Comparing effective hole mass, minimum direct gap and effective electron mass across crystals of space group R3m

This table gives calculated effective hole mass, minimum direct gap and effective electron mass for 8 crystals of space group R3m. All values come from MS2 calculations that we run in GPAW 26.7.0. Before these calculations, we relax the crystal structures with r2SCAN.

```
crystal  hole mass (mₑ)  minimum direct gap (eV)  electron mass (mₑ)
AlTlAsP           0.112                     0.49                0.05
NaGeNO            1.378                     0.85                0.34
CdSnTe2           0.394                     1.15                0.47
CdPbTe2           0.477                     1.47                0.44
NaCNO             2.352                     5.00                0.63
KClO3             2.842                     5.61                1.06
RbClO3            3.685                     5.76                1.16
CsClO3            3.417                     5.86                1.38
```

Of all the crystals here, CsClO3 shows the largest effective electron mass, at 1.38 mₑ, while AlTlAsP shows the smallest effective electron mass, at 0.05 mₑ. The minimum direct gap and the effective electron mass mostly rise together: a larger minimum direct gap usually comes with a larger effective electron mass. The trend breaks for CdPbTe2 and CdSnTe2. Although the minimum direct gap of CdPbTe2 is larger (1.47 eV, compared with 1.15 eV for CdSnTe2), the effective electron mass of CdPbTe2 is smaller (0.44 mₑ, compared with 0.47 mₑ).